## Crystals that contain tin and their calculated formation energy, minimum optical phonon frequency and maximum zone-centre phonon frequency without LO shift

The following values are calculated, not measured: formation energy, minimum optical phonon frequency and maximum zone-centre phonon frequency without LO shift for 6 crystals that contain tin, obtained with PBE in VASP.

\begin{tabular}{lrrrr}
\hline
crystal & structure & formation energy (eV/atom) & min. optical phonon at Γ (cm⁻¹) & max. phonon at Γ, no LO shift (cm⁻¹) \\
\hline
Si2SnO6 & C222 & -2.29 & -79 & 1145.2 \\
SnPbSO2 & P4/mmm & -0.87 & -145 & 587.0 \\
Si2SnO6 & C2 & -2.30 & 101 & 1056.6 \\
Ge7Sn & P3m1 & 0.04 & 42 & 266.1 \\
Ge3Sn & P-3m1 & 0.05 & 37 & 261.1 \\
Ge2Sn2Te3Se & Cm & -0.21 & 38 & 154.6 \\
\hline
\end{tabular}

Si2SnO6 (C2) shows the lowest formation energy (-2.30 eV/atom), and Ge3Sn the highest (0.05 eV/atom). The formation energy and the maximum zone-centre phonon frequency without LO shift broadly move in opposite directions. Crystals with a higher formation energy mostly have a lower maximum zone-centre phonon frequency without LO shift. An exception is Si2SnO6 (C222): its formation energy (-2.29 eV/atom) is higher than that of Si2SnO6 (C2) (-2.30 eV/atom), yet its maximum zone-centre phonon frequency without LO shift (1145.2 cm⁻¹) is higher than that of Si2SnO6 (C2) (1056.6 cm⁻¹). A mean formation energy of -0.04 eV/atom is found for the 3 crystals that contain germanium, compared with -1.82 eV/atom for the remainder. The negative frequencies in this table are imaginary frequencies written in the usual way, and they show that the structure is unstable in this particular form.